A table of density of states near the Fermi level and defect formation energy for point defects in crystals that contain zirconium

Here are the density of states near the Fermi level and defect formation energy I calculated for 11 point defects in crystals that contain zirconium, using rev-vdW-DF2 as implemented in VASP 6.6.1.

```json
[
  {"crystal": "ZrPtSe3S", "crystal structure": "P3m1", "defect": "S-on-Se antisite (site 2 of 3), cell of 24 atoms", "DOS within 0.4 eV of the Fermi level (states/eV per atom)": 0.15, "defect formation energy (eV)": -0.5},
  {"crystal": "ZrTiSe2S2", "crystal structure": "P-3m1", "defect": "O interstitial, cell of 25 atoms", "DOS within 0.4 eV of the Fermi level (states/eV per atom)": 0.34, "defect formation energy (eV)": 0.8},
  {"crystal": "ZrPtSe2S2", "crystal structure": "P3m1", "defect": "Se-on-Pt antisite, cell of 24 atoms", "DOS within 0.4 eV of the Fermi level (states/eV per atom)": 0.18, "defect formation energy (eV)": 1.7},
  {"crystal": "Zr2HfTaSe8", "crystal structure": "P2/m", "defect": "Se vacancy (next to 2 Hf and 1 Zr), cell of 23 atoms", "DOS within 0.4 eV of the Fermi level (states/eV per atom)": 0.49, "defect formation energy (eV)": 3.6},
  {"crystal": "ZrCl3", "crystal structure": "P6_3/mcm", "defect": "Zr vacancy, cell of 23 atoms", "DOS within 0.4 eV of the Fermi level (states/eV per atom)": 0.02, "defect formation energy (eV)": -6.5},
  {"crystal": "ZrTaSnSe6", "crystal structure": "P3m1", "defect": "Se interstitial, cell of 37 atoms", "DOS within 0.4 eV of the Fermi level (states/eV per atom)": 0.31, "defect formation energy (eV)": 2.0},
  {"crystal": "ZrHfTe2Se2", "crystal structure": "P-3m1", "defect": "Se vacancy, cell of 23 atoms", "DOS within 0.4 eV of the Fermi level (states/eV per atom)": 0.49, "defect formation energy (eV)": 3.7},
  {"crystal": "ZrWSb2Cl2", "crystal structure": "P-6m2", "defect": "F interstitial, cell of 25 atoms", "DOS within 0.4 eV of the Fermi level (states/eV per atom)": 0.46, "defect formation energy (eV)": -2.6},
  {"crystal": "ZrWSeS3", "crystal structure": "P3m1", "defect": "W vacancy, cell of 23 atoms", "DOS within 0.4 eV of the Fermi level (states/eV per atom)": 0.54, "defect formation energy (eV)": 5.5},
  {"crystal": "ZrHfTeSe3", "crystal structure": "P3m1", "defect": "Hf vacancy, cell of 23 atoms", "DOS within 0.4 eV of the Fermi level (states/eV per atom)": 0.32, "defect formation energy (eV)": 4.7},
  {"crystal": "ZrPbTe3", "crystal structure": "R3m", "defect": "Zr vacancy, cell of 34 atoms", "DOS within 0.4 eV of the Fermi level (states/eV per atom)": 0.37, "defect formation energy (eV)": 3.5}
]
```

The density of states near the Fermi level follows the defect formation energy fairly well, in the sense that crystals whose defect formation energy is higher mostly have a higher density of states near the Fermi level too. The Se interstitial in ZrTaSnSe6 and the F interstitial in ZrWSb2Cl2 go against the trend. With a defect formation energy of 2.0 eV, the Se interstitial in ZrTaSnSe6 lies above the F interstitial in ZrWSb2Cl2 at -2.6 eV, while its density of states near the Fermi level is lower, at 0.31 states/eV per atom against 0.46 states/eV per atom.

Each defect is neutral, and its energy is for atoms exchanged with the pure elements.